Results for films that contain silicon: ionisation energy, electron affinity and band gap

Using the unnamed code, PBEsol calculations were carried out for 12 films that contain silicon. The table holds their calculated ionisation energy, electron affinity and band gap.

```
crystal            crystal structure                               film  ionisation energy (eV)  electron affinity (eV)  band gap (eV)
Si3SnCl(100)                       –  13 Å, H-capped, Cl at the surface                    5.81                     5.1           0.68
SiO2(110)                     C222_1                             13.0 Å                    6.49                     4.8           1.72
SiGe2Pb(11-20)                  P3m1                              8.3 Å                    4.65                     4.4           0.22
SiS2(110)                      I-42d                              7.8 Å                    6.71                     4.4           2.28
ZnSiO3(11-20)                    R-3                              9.5 Å                    7.23                     4.2           2.99
TiPdSi(110)             half-Heusler                             10.3 Å                    4.21                     4.1           0.15
Si3Ge2SnC2(11-20)               P3m1                              3.6 Å                    5.00                     4.1           0.94
Cu2SiS3(100)                  Cmc2_1                              5.4 Å                    5.16                     3.8           1.32
SiGe(001)                       C2/c                   11.1 Å, H-capped                    4.79                     3.7           1.05
Si3Ge(11-20)                     R3m                   11.6 Å, H-capped                    4.53                     3.7           0.82
ThSiO4(110)                 I4_1/amd                              5.0 Å                    6.87                     3.0           3.88
Si2N2O(110)                   Cmc2_1                             18.8 Å                    6.76                     3.0           3.77
```

Across the table, the ionisation energy ranged from 4.21 eV for TiPdSi(110) to 7.23 eV for ZnSiO3(11-20). A larger band gap tended to go with a higher ionisation energy. SiGe(001) (band gap 1.05 eV, ionisation energy 4.79 eV) and Si3SnCl(100) (band gap 0.68 eV, ionisation energy 5.81 eV) did not fit: the crystal with the larger band gap had the lower ionisation energy. Averaged over the 4 crystals that contain oxygen, the ionisation energy was 6.84 eV, against 5.11 eV for the rest.